Using GPAW at the r2SCAN level, I obtained the formation energy and volume per atom of 6 crystals of space group P4/mmm that contain silver, as listed below.

| crystal | formation energy (eV/atom) | volume per atom (Å³) |
|---|---|---|
| NaAgCl2 | -1.3642 | 21.612 |
| Ag2IBr | -0.4587 | 26.669 |
| AgBiTe2 | -0.0715 | 29.760 |
| Ag6AuPd | -0.0702 | 17.052 |
| InAg | 0.0072 | 20.344 |
| ZnAgH2 | 0.4793 | 11.512 |

- The volume per atom and the formation energy tend to move in opposite directions: where the volume per atom is larger, the formation energy is mostly lower.
- Not every pair follows this. For AgBiTe2 the volume per atom is 29.760 Å³ and for NaAgCl2 it is 21.612 Å³, so AgBiTe2 has the larger volume per atom, yet the formation energy of AgBiTe2, -0.0715 eV/atom, is higher than that of NaAgCl2, -1.3642 eV/atom.
- The formation energy is highest for ZnAgH2, with 0.4793 eV/atom, and lowest for NaAgCl2, with -1.3642 eV/atom.